Each row gives mean nearest-neighbour distance, density and formation energy for one of 18 crystals that contain aluminium. The values come from PET-OMat-S calculations in UPET 0.3.1.

```
crystal       structure  mean nearest-neighbour distance (Å)  density (g/cm³)  formation energy (eV/atom)
AlInAu2Sb4         P222                               2.8458            8.608                        0.07
MgAl2              Cmmm                               2.9230            2.366                        0.01
Ta2NbAl6           C222                               2.7249            6.748                       -0.11
Al5Ni              C2/m                               2.6606            3.598                       -0.14
TiAl2Cu            Imm2                               2.6668            4.536                       -0.20
YMnAl            P4/nmm                               2.6925            4.623                       -0.21
Al2Ga3Sb3As2         Cm                               2.5581            4.722                       -0.23
TiAl2Co2W            Pm                               2.4780            8.322                       -0.29
AlGa5As6           P31m                               2.4854            4.805                       -0.35
Al3CoIr4           P3m1                               2.5613           13.532                       -0.41
InAlN2            P-3m1                               2.0242            5.442                       -0.43
TiAl2          I4_1/amd                               2.7370            3.539                       -0.44
Al5CoNi2PtRu       Amm2                               2.5147            7.861                       -0.72
Ti2AlRu3          P-3m1                               2.6156            8.277                       -0.77
Al4AsN3            P3m1                               1.9754            3.459                       -0.94
YAl4BN6            P3m1                               1.8499            3.668                       -1.11
YSc3Al2N6            C2                               2.1385            4.480                       -1.55
Y2Sc4AlN7          Imm2                               2.2384            4.719                       -1.69
```

AlInAu2Sb4 and Y2Sc4AlN7 mark the two ends of the formation energy range. The value is 0.07 eV/atom for AlInAu2Sb4 and -1.69 eV/atom for Y2Sc4AlN7. Crystals with a larger mean nearest-neighbour distance mostly have a higher formation energy as well. An exception: TiAl2 has a larger mean nearest-neighbour distance than Al2Ga3Sb3As2 (2.7370 Å against 2.5581 Å), yet its formation energy of -0.44 eV/atom is lower than the -0.23 eV/atom of Al2Ga3Sb3As2. Of the crystals listed, 5 contain nitrogen. Their mean formation energy is -1.14 eV/atom, against -0.29 eV/atom for the others.